The maximum atomic spin moment and Fermi velocity shown for the following 15 crystals that contain platinum were obtained by calculation, with r2SCAN as the method and VASP 6.6.1 as the code. All geometries had been relaxed with PBE prior to the calculations reported here. Mean atomic masses are derived from the formulas and are not outputs of the calculations.

```json
[
  {"crystal": "MnFePt2", "structure": "Pmmm", "max. spin moment of an atom (μB)": 3.947, "mean Fermi velocity (×10⁵ m/s)": 5.08, "mean atomic mass (u)": 125.2},
  {"crystal": "CoNiPt2", "structure": "Pmm2", "max. spin moment of an atom (μB)": 2.154, "mean Fermi velocity (×10⁵ m/s)": 3.43, "mean atomic mass (u)": 126.9},
  {"crystal": "MnNiPdPt", "structure": "Pmmm", "max. spin moment of an atom (μB)": 4.000, "mean Fermi velocity (×10⁵ m/s)": 4.38, "mean atomic mass (u)": 103.8},
  {"crystal": "ErPtBi", "structure": "half-Heusler", "max. spin moment of an atom (μB)": 2.828, "mean Fermi velocity (×10⁵ m/s)": 1.22, "mean atomic mass (u)": 190.4},
  {"crystal": "FePdPt", "structure": "P3m1", "max. spin moment of an atom (μB)": 3.266, "mean Fermi velocity (×10⁵ m/s)": 5.05, "mean atomic mass (u)": 119.1},
  {"crystal": "FeNiPt", "structure": "P3m1", "max. spin moment of an atom (μB)": 3.112, "mean Fermi velocity (×10⁵ m/s)": 4.25, "mean atomic mass (u)": 103.2},
  {"crystal": "Mn2PdPt", "structure": "P4mm", "max. spin moment of an atom (μB)": 3.659, "mean Fermi velocity (×10⁵ m/s)": 3.74, "mean atomic mass (u)": 102.8},
  {"crystal": "FeNi2Pt", "structure": "P3m1", "max. spin moment of an atom (μB)": 3.041, "mean Fermi velocity (×10⁵ m/s)": 3.76, "mean atomic mass (u)": 92.1},
  {"crystal": "NiCu2Pt", "structure": "Cmmm", "max. spin moment of an atom (μB)": 0.790, "mean Fermi velocity (×10⁵ m/s)": 3.73, "mean atomic mass (u)": 95.2},
  {"crystal": "MnCoNiPt", "structure": "Pmmm", "max. spin moment of an atom (μB)": 3.765, "mean Fermi velocity (×10⁵ m/s)": 5.04, "mean atomic mass (u)": 91.9},
  {"crystal": "NiPt2Ru", "structure": "P4/mmm", "max. spin moment of an atom (μB)": 1.168, "mean Fermi velocity (×10⁵ m/s)": 2.70, "mean atomic mass (u)": 137.5},
  {"crystal": "Ni3Pt", "structure": "Cu3Au type", "max. spin moment of an atom (μB)": 0.874, "mean Fermi velocity (×10⁵ m/s)": 2.88, "mean atomic mass (u)": 92.8},
  {"crystal": "TiAlCoPt", "structure": "Pmmm", "max. spin moment of an atom (μB)": 1.524, "mean Fermi velocity (×10⁵ m/s)": 4.17, "mean atomic mass (u)": 82.2},
  {"crystal": "NiPt", "structure": "P4/mmm", "max. spin moment of an atom (μB)": 0.930, "mean Fermi velocity (×10⁵ m/s)": 3.99, "mean atomic mass (u)": 126.9},
  {"crystal": "FeCoPt", "structure": "P3m1", "max. spin moment of an atom (μB)": 3.096, "mean Fermi velocity (×10⁵ m/s)": 3.55, "mean atomic mass (u)": 103.3}
]
```

The maximum atomic spin moment ranges from 0.790 μB for NiCu2Pt to 4.000 μB for MnNiPdPt. On the whole, the maximum atomic spin moment and the Fermi velocity rise together: a larger maximum atomic spin moment mostly goes with a higher Fermi velocity.

The trend does not hold for ErPtBi and NiCu2Pt. Although ErPtBi has a larger maximum atomic spin moment (2.828 μB versus 0.790 μB), its Fermi velocity is lower, at 1.22 ×10⁵ m/s compared with 3.73 ×10⁵ m/s. Taking only the 4 crystals that contain manganese, the maximum atomic spin moment averages 3.843 μB. The remaining crystals average 2.071 μB.